Listed below are the band gap and surface energy of 9 films with (11-20) faces, each of them calculated at the PBE level with VASP 6.6.1.

| crystal | crystal structure | film | band gap (eV) | surface energy (J/m²) |
|---|---|---|---|---|
| Ge3C(11-20) | P3m1 | 9.1 Å | 0.000 | 0.263 |
| TiMoN2(11-20) | P-6m2 | 5.8 Å | 0.000 | 2.054 |
| SiGePbC(11-20) | R3m | 7.7 Å | 0.000 | 0.738 |
| WN(11-20) | WC type | 7.2 Å | 0.000 | 1.758 |
| WMoSb2(11-20) | P-6m2 | 5.4 Å | 0.000 | 0.650 |
| LuY2Ni3Sb3(11-20) | P3m1 | 4.5 Å | 0.319 | 1.163 |
| BaYbPBr(11-20) | R3m | 8.9 Å | 1.204 | 0.575 |
| ZnCdTeSe(11-20) | R3m | 8.8 Å | 1.442 | 0.241 |
| CuCl(11-20) | wurtzite | 7.6 Å | 1.444 | -0.004 |

Of all the crystals listed, TiMoN2(11-20) shows the highest surface energy (2.054 J/m²), while the lowest surface energy belongs to CuCl(11-20) (-0.004 J/m²). The surface energy and the band gap tend to run in opposite directions here: a higher surface energy usually goes together with a smaller band gap. The comparison between LuY2Ni3Sb3(11-20) and Ge3C(11-20) does not fit this picture. The surface energy of LuY2Ni3Sb3(11-20) is 1.163 J/m², higher than the 0.263 J/m² of Ge3C(11-20), but the band gap of LuY2Ni3Sb3(11-20) is larger, at 0.319 eV compared with 0.000 eV.